### Table of density of states near the Fermi level, volume per atom and density for crystals that contain iridium

For 6 crystals that contain iridium, the density of states near the Fermi level, volume per atom and density were calculated with vdW-DF using SIESTA, and the results are given below.

| crystal | structure | DOS within 0.2 eV of the Fermi level (states/eV per atom) | volume per atom (Å³) | density (g/cm³) |
|---|---|---|---|---|
| Ti2Cu3IrW2 | I4mm | 0.8 | 15.109 | 11.6 |
| IrWO5 | Amm2 | 0.3 | 13.710 | 7.9 |
| IrRu | R-3m | 1.0 | 14.607 | 16.7 |
| LiIn2Ir | Heusler | 0.4 | 18.394 | 9.7 |
| CdIr4 | R-3m | 1.0 | 15.931 | 18.4 |
| IrO2 | rutile | 0.5 | 11.204 | 11.1 |

In this table, density and density of states near the Fermi level tend to rise together.